Calculated surface energy, mean nearest-neighbour distance, work function and density of states near the Fermi level for films with (100) faces

Here are the surface energy, mean nearest-neighbour distance, work function and density of states near the Fermi level I got for 11 films with (100) faces. All values were calculated in VASP with PBEsol.

```
crystal,crystal structure,film,surface energy (J/m²),mean nearest-neighbour distance (Å),work function (eV),DOS within 0.2 eV of the Fermi level (states/eV per atom)
Al3Sn(100),I4/mmm,6.4 Å,0.7,2.9521,4.3,0.44
Zr5HfAgAu2(100),Fmm2,9.2 Å,1.9,2.8725,3.8,1.19
CoNiB2(100),C2/m,10.8 Å,2.5,1.9346,5.2,0.55
MoAs2(100),C2/m,3.9 Å,1.4,2.5289,4.5,0.68
Al4Ag(100),C2/m,8.2 Å,1.0,2.7338,4.2,0.33
TaNbAsP(100),Imm2,6.7 Å,2.6,2.4712,4.8,0.52
Zr5C2N3(100),C2/m,3.6 Å,2.1,2.1346,2.8,0.37
FeCo2Ni3(100),C2/m,8.0 Å,2.4,2.4107,5.1,1.14
TaMoC2(100),Imm2,7.4 Å,3.2,2.1101,4.1,0.70
ThAu2Si2(100),I4/mmm,6.5 Å,1.4,2.5854,4.5,0.54
TiAl(100),P4/nmm,9.8 Å,1.8,2.7104,3.5,0.95
```

The smallest mean nearest-neighbour distance belonged to CoNiB2(100) (1.9346 Å) and the largest mean nearest-neighbour distance to Al3Sn(100) (2.9521 Å). Crystals with a higher surface energy mostly had a smaller mean nearest-neighbour distance. This did not hold for Zr5HfAgAu2(100) compared with MoAs2(100). With a higher surface energy of 1.9 J/m² against 1.4 J/m², Zr5HfAgAu2(100) still had a larger mean nearest-neighbour distance, 2.8725 Å against 2.5289 Å.